Films that contain oxygen: surface energy and mean nearest-neighbour distance

The table lists the surface energy and mean nearest-neighbour distance of 13 films that contain oxygen. All values were calculated with PET-MAD-S 1.6+D3(BJ) in UPET 0.3.1.

| crystal | crystal structure | film | surface energy (J/m²) | mean nearest-neighbour distance (Å) |
|---|---|---|---|---|
| LaNbO4(101) | I4_1/a | 9.7 Å | 1.19 | 1.943 |
| SiO2(101) | P4_12_12 | 4.1 Å | 0.70 | 1.627 |
| Sr2ZrTiO6(100) | I4/m | 8.4 Å | 1.47 | 2.044 |
| LuYV2O8(100) | I-4m2 | 7.1 Å | 0.77 | 1.783 |
| NbAlO4(100) | C2/m | 5.8 Å | 0.90 | 1.837 |
| AlGaO3(100) | C2/m | 11.8 Å | 1.03 | 1.836 |
| CsLiTeO4(100) | I-4 | 15.1 Å | 0.38 | 1.999 |
| YAlO3(11-20) | R-3c | 8.0 Å | 1.80 | 1.928 |
| BaMgC2O6(11-20) | R-3m | 7.6 Å | 1.07 | 1.491 |
| Mg2CdO3(100) | C2/m | 6.6 Å | 0.95 | 2.114 |
| Al4GeO8(001) | C2/m | 22.7 Å | 1.96 | 1.783 |
| GeSnO4(100) | Cmmm | 12.9 Å | 1.49 | 1.899 |
| Al2GaInO6(10-10) | P-3m1 | 8.2 Å | 1.42 | 1.874 |

No clear trend links the surface energy to the mean nearest-neighbour distance here. Of all crystals listed, Mg2CdO3(100) has the largest mean nearest-neighbour distance (2.114 Å). BaMgC2O6(11-20) has the smallest mean nearest-neighbour distance (1.491 Å).